The minimum direct gap, ionisation energy and electron affinity given below were computed for 7 films with (10-10) faces at the HSE06@PBE level, with GPAW 26.7.0 used for all runs. Prior to these calculations, the geometries were relaxed using another method, PBE.

| crystal | crystal structure | film | minimum direct gap (eV) | ionisation energy (eV) | electron affinity (eV) |
|---|---|---|---|---|---|
| ZnTe(10-10) | wurtzite | 3.8 Å | 2.9 | 5.9 | 3.00 |
| Si5PbC6(10-10) | P31m | 9.6 Å | 2.8 | 6.4 | 4.01 |
| MgZnSe2(10-10) | P6_3mc | 3.6 Å | 3.4 | 6.7 | 3.24 |
| SiO2(10-10) | P3_121 | 11.6 Å | 4.3 | 8.8 | 4.50 |
| ZnS(10-10) | wurtzite | 10.0 Å | 3.4 | 6.8 | 3.48 |
| AlN(10-10) | wurtzite | 10.9 Å | 3.9 | 6.5 | 2.69 |
| SiC(10-10) | wurtzite | 21.4 Å, H-capped | 3.8 | 5.5 | 2.08 |

Where a crystal has a larger electron affinity than another, its ionisation energy is in most cases higher as well. A counterexample is given by Si5PbC6(10-10) and MgZnSe2(10-10). Although Si5PbC6(10-10) has the larger electron affinity (4.01 eV against 3.24 eV), a lower ionisation energy is obtained for it (6.4 eV against 6.7 eV). In terms of electron affinity, SiO2(10-10) comes out on top with 4.50 eV, and SiC(10-10) at the bottom with 2.08 eV.